Crystals that contain nitrogen, calculated effective electron mass and band gap

For 12 crystals that contain nitrogen, GPAW 26.7.0 calculations at the r2SCAN level give the effective electron mass and band gap shown below. Unlike the other columns, mean atomic mass is taken from the formula rather than calculated.

```
crystal	mean atomic mass (u)	electron mass (mₑ)	band gap (eV)
Al2InP2N (Pm)	41	0.19	0.51
ZnSnN2 (Pna2_1)	53	0.07	0.55
GeSn5N8 (F-43m)	56	0.12	0.80
ScIn5N6 (R3)	59	0.13	0.89
Ag3SeNO3 (R3c)	58	0.47	0.92
ZrSi3GeSnN8 (R3m)	34	0.23	1.41
Y3Sc2Al3N8 (Cm)	34	0.80	1.68
ScGaInN3 (P3m1)	45	0.41	2.07
AuSi2N3 (Cmc2_1)	49	1.28	2.09
Y2AlBN4 (Cm)	34	0.38	2.17
CuAgC4N6 (Amm2)	25	0.41	2.61
ZrSi4GeN8 (I-4)	28	0.51	2.95
```

A larger band gap tends to go with a larger effective electron mass. CuAgC4N6 and Y3Sc2Al3N8 break the pattern. The band gap of CuAgC4N6 is larger (2.61 eV against 1.68 eV), but its effective electron mass is smaller (0.41 mₑ against 0.80 mₑ). Mean effective electron mass: 0.14 mₑ for the 3 crystals that contain tin, 0.51 mₑ for the rest.